This table shows the maximum atomic spin moment, c-axis product of resistivity and mean free path and basal-plane Drude plasma energy of 7 crystals of space group P-6m2 that contain cobalt. None of the values is measured: all were calculated in VASP 6.6.1 with PBE.

<table>
<tr><th>crystal</th><th>max. spin moment of an atom (μB)</th><th>c-axis product of resistivity and mean free path (×10⁻¹⁶ Ω m²)</th><th>basal-plane Drude plasma energy (eV)</th></tr>
<tr><td>CoNiRu2</td><td>1.06</td><td>10.5</td><td>6.774</td></tr>
<tr><td>Co3Ru</td><td>1.72</td><td>9.2</td><td>6.141</td></tr>
<tr><td>Co2CuAg</td><td>1.75</td><td>13.8</td><td>6.731</td></tr>
<tr><td>Mn2CoPd</td><td>3.54</td><td>12.2</td><td>5.057</td></tr>
<tr><td>Co3Pd</td><td>1.80</td><td>8.5</td><td>6.062</td></tr>
<tr><td>Co3Ir</td><td>1.72</td><td>8.1</td><td>6.097</td></tr>
<tr><td>MnCo3</td><td>1.62</td><td>8.3</td><td>6.093</td></tr>
</table>

Of all the crystals listed, Mn2CoPd has the largest maximum atomic spin moment, at 3.54 μB. The smallest maximum atomic spin moment belongs to CoNiRu2, at 1.06 μB. If we compare the basal-plane Drude plasma energy with the maximum atomic spin moment, we see a general tendency for a higher basal-plane Drude plasma energy to come with a smaller maximum atomic spin moment. We should not read too much into this tendency. For Co2CuAg the basal-plane Drude plasma energy is 6.731 eV and for MnCo3 it is 6.093 eV, so Co2CuAg has the higher basal-plane Drude plasma energy. Its maximum atomic spin moment, however, is larger, at 1.75 μB against 1.62 μB.